All of the numbers in the following table come from calculations with MACE-MPA-0+D3(BJ), run in MACE. They give the lattice parameter b, lattice parameter a and Young's modulus of 11 crystals of space group P2 that contain oxygen.

```json
[
  {"crystal": "K5NaSb2O8", "b (Å)": 7.45, "a (Å)": 5.6483, "Young's modulus (GPa)": 68.9},
  {"crystal": "YScTa2O8", "b (Å)": 5.72, "a (Å)": 4.9688, "Young's modulus (GPa)": 96.8},
  {"crystal": "KNa5Sb2O8", "b (Å)": 6.71, "a (Å)": 5.4743, "Young's modulus (GPa)": 98.3},
  {"crystal": "Hf2TiSnO8", "b (Å)": 5.58, "a (Å)": 5.5682, "Young's modulus (GPa)": 127.2},
  {"crystal": "La2TaNbO8", "b (Å)": 5.72, "a (Å)": 5.2979, "Young's modulus (GPa)": 152.3},
  {"crystal": "LuYTa2O8", "b (Å)": 5.44, "a (Å)": 5.0829, "Young's modulus (GPa)": 163.4},
  {"crystal": "Y2TaSbO8", "b (Å)": 5.54, "a (Å)": 5.1425, "Young's modulus (GPa)": 168.9},
  {"crystal": "Lu2TaNbO8", "b (Å)": 5.36, "a (Å)": 5.0504, "Young's modulus (GPa)": 170.4},
  {"crystal": "ScTa2InO8", "b (Å)": 5.77, "a (Å)": 4.8530, "Young's modulus (GPa)": 179.7},
  {"crystal": "HfSi2SnO8", "b (Å)": 5.33, "a (Å)": 5.3132, "Young's modulus (GPa)": 202.4},
  {"crystal": "TaNbAl2O8", "b (Å)": 5.48, "a (Å)": 4.5685, "Young's modulus (GPa)": 231.9}
]
```

If we sort the table by Young's modulus, TaNbAl2O8 comes out on top with 231.9 GPa, and K5NaSb2O8 sits at the bottom with 68.9 GPa. As a rule of thumb for this table, a higher Young's modulus mostly comes with a smaller lattice parameter b, even if not every pair of crystals follows it. Not every pair follows the trend, however. ScTa2InO8 has a higher Young's modulus than Hf2TiSnO8, with 179.7 GPa compared with 127.2 GPa, but its lattice parameter b of 5.77 Å is larger than the 5.58 Å of Hf2TiSnO8. Averaged over the 3 crystals that contain antimony, the Young's modulus is 112.0 GPa. For all the other crystals, the average is 165.5 GPa.